Using Quantum ESPRESSO with rev-vdW-DF2, the mean nearest-neighbour distance and density of states near the Fermi level were calculated for 16 crystals of three elements, and the results are gathered in the table.

```
crystal            mean nearest-neighbour distance (Å)  DOS within 0.2 eV of the Fermi level (states/eV per atom)
Si4GeC5 (R3m)                                     1.79                                                        0.2
CdSiF6 (P4/mmm)                                   1.85                                                        0.1
InBN2 (P3m1)                                      1.87                                                        0.6
NiPb2N2 (I4/mmm)                                  2.02                                                        0.7
RuBiO3 (P4mm)                                     2.07                                                        0.5
TaWS4 (P-6m2)                                     2.45                                                        0.4
Bi2Sb2O3 (R-3m)                                   2.52                                                        0.1
Ga2Ge2S5 (P-3m1)                                  2.53                                                        0.1
Tl2PbC2 (P-3m1)                                   2.53                                                        0.7
TaMoSe4 (P-6m2)                                   2.57                                                        0.4
PdPtTe2 (R3m)                                     2.64                                                        0.5
CdPbS2 (Cm)                                       2.69                                                        0.1
PdWTe4 (P-3m1)                                    2.74                                                        0.6
CoAuBi4 (C2/m)                                    2.90                                                        0.6
SnTeSe (P3m1)                                     2.93                                                        0.6
Ge2Sb2Te5 (P-3m1)                                 3.00                                                        0.1
```

No obvious connection between the density of states near the Fermi level and the mean nearest-neighbour distance emerges from these values. Of all entries, Ge2Sb2Te5 shows the largest mean nearest-neighbour distance, 3.00 Å, and Si4GeC5 the smallest, 1.79 Å.